# Table of mean nearest-neighbour distance and density for crystals that contain niobium

The table lists the mean nearest-neighbour distance and density of 17 crystals that contain niobium, calculated with PBEsol in VASP. The column of mean atomic mass is derived from the formula alone and involves no calculation.

```
crystal	structure	mean nearest-neighbour distance (Å)	mean atomic mass (u)	density (g/cm³)
NbW	Cmme	2.73	138	13.95
HfTaNb2C4	R3m	2.23	74	10.94
TaNb3Bi2As2	Pmm2	2.69	128	10.77
NbCo2Cu	P4/mmm	2.52	69	9.56
Nb4Co4Sn3Pb	P-43m	2.55	98	9.41
Hf3Nb2Al3	P6_3/mcm	2.76	100	9.06
Nb7Mo	Pm-3	2.65	93	8.84
Nb3Ge	Cu3Au type	2.87	88	8.76
NbMoC	P4/nmm	2.10	67	8.73
ZrNbRu2Si2	Pm	2.53	74	8.15
TiNb7N8	Cmmm	2.16	51	8.12
NbMoSi2	R-3m	2.50	61	6.41
TaNb2Al7Cu	Cm	2.67	56	6.00
ScTi6Nb	P-6m2	2.87	53	5.05
KSrZrNbO6	P4/nmm	2.17	41	5.02
NaLiNb2O6	R32	2.02	31	4.61
LiNbO3	Cmcm	1.90	30	3.54
```

At nearly equal mean nearest-neighbour distance, 2.69 Å for TaNb3Bi2As2 and 2.67 Å for TaNb2Al7Cu, the two crystals differ clearly in mean atomic mass, with 128 u and 56 u. Across the table, the mean atomic mass tends to be higher in crystals whose mean nearest-neighbour distance is larger. ScTi6Nb and Nb4Co4Sn3Pb go against this tendency. The mean nearest-neighbour distance of ScTi6Nb is larger (2.87 Å against 2.55 Å), yet its mean atomic mass is lower: 53 u against 98 u. TaNb2Al7Cu compared with HfTaNb2C4 gives a second exception. Its mean nearest-neighbour distance is larger (2.67 Å against 2.23 Å), and its mean atomic mass is nevertheless lower (56 u against 74 u).